# Calculated band gaps of crystals that contain zirconium

We calculate the band gaps of 9 crystals that contain zirconium with PBEsol, using SIESTA 5.4.2, and collect the results in the table below. We first relax all structures with HSE06 and then run the calculations on them. The column for the mean atomic mass follows from each formula and needs no calculation.

| crystal | band gap (eV) | mean atomic mass (u) |
|---|---|---|
| Zr2Hf2SeS7 (Cm) | 0.30 | 70.23 |
| ZrSnS4 (P-4m2) | 0.82 | 56.36 |
| Zr2HfTiS6O2 (C2) | 0.75 | 52.76 |
| Zr2HfTiS4O4 (C2) | 0.56 | 50.09 |
| Zr2HfTiS2O6 (C2) | 1.28 | 47.41 |
| Zr2HfTiO8 (C222) | 3.00 | 44.73 |
| ZrHfTi2O8 (Cmmm) | 2.09 | 41.12 |
| ZrTi2GeO8 (Cmmm) | 1.85 | 32.30 |
| ZrTi2SiO8 (Cmmm) | 1.80 | 28.59 |

- Among the crystals, Zr2HfTiO8 reaches the largest band gap with 3.00 eV, while Zr2Hf2SeS7 shows the smallest band gap with 0.30 eV.
- Crystals with a higher mean atomic mass mostly have a smaller band gap.
- A comparison of Zr2HfTiO8 and ZrTi2SiO8 runs against this tendency. Zr2HfTiO8 has the higher mean atomic mass of the two (44.73 u against 28.59 u), while its band gap (3.00 eV) is larger than that of ZrTi2SiO8 (1.80 eV).
- A further exception appears for ZrSnS4 and Zr2HfTiS4O4. Although ZrSnS4 has the higher mean atomic mass, with 56.36 u against 50.09 u for Zr2HfTiS4O4, the calculation gives ZrSnS4 a band gap of 0.82 eV, which is larger than the 0.56 eV of Zr2HfTiS4O4.